For 13 crystals of space group R3m, the density and elastic constant C12 were calculated with MACE-MPA-0 in MACE 0.3.16, and the results are collected in the table. Mean atomic masses are given for reference. They follow from the chemical formulas and are not results of the calculations.

| crystal | density (g/cm³) | C12 (GPa) | mean atomic mass (u) |
|---|---|---|---|
| MgCuO2 | 4.153 | 109.42 | 30 |
| AgSbS2 | 4.593 | 57.03 | 73 |
| Zn4Te2SeS | 5.024 | 32.91 | 78 |
| CuAgIBr | 5.304 | 24.86 | 95 |
| GaInSbN | 5.983 | 39.20 | 80 |
| CaHfO2 | 6.195 | 132.63 | 63 |
| In2Cd3O6 | 6.405 | 110.25 | 60 |
| SrHfO2 | 6.896 | 87.16 | 75 |
| Mn2CoNiSb2 | 7.648 | 69.24 | 79 |
| BaSrHf6O12 | 9.161 | 107.57 | 74 |
| Ni2CuRu | 9.684 | 161.15 | 71 |
| ZrHfNO | 10.084 | 171.31 | 75 |
| ZrHf4C4O | 11.521 | 152.98 | 87 |

On the whole, the elastic constant C12 and the density rise together: where the elastic constant C12 is higher, the density is mostly higher too. MgCuO2 and GaInSbN go against this tendency. The elastic constant C12 of MgCuO2 is higher (109.42 GPa against 39.20 GPa), while its density is lower: 4.153 g/cm³ against 5.983 g/cm³. The same holds for CaHfO2 and Mn2CoNiSb2: although CaHfO2 has a higher elastic constant C12, 132.63 GPa compared with 69.24 GPa, its density (6.195 g/cm³) is lower than that of Mn2CoNiSb2 (7.648 g/cm³). Grouping the table shows a mean elastic constant C12 of 124.47 GPa among the 7 crystals that contain oxygen and of 64.06 GPa among the remainder.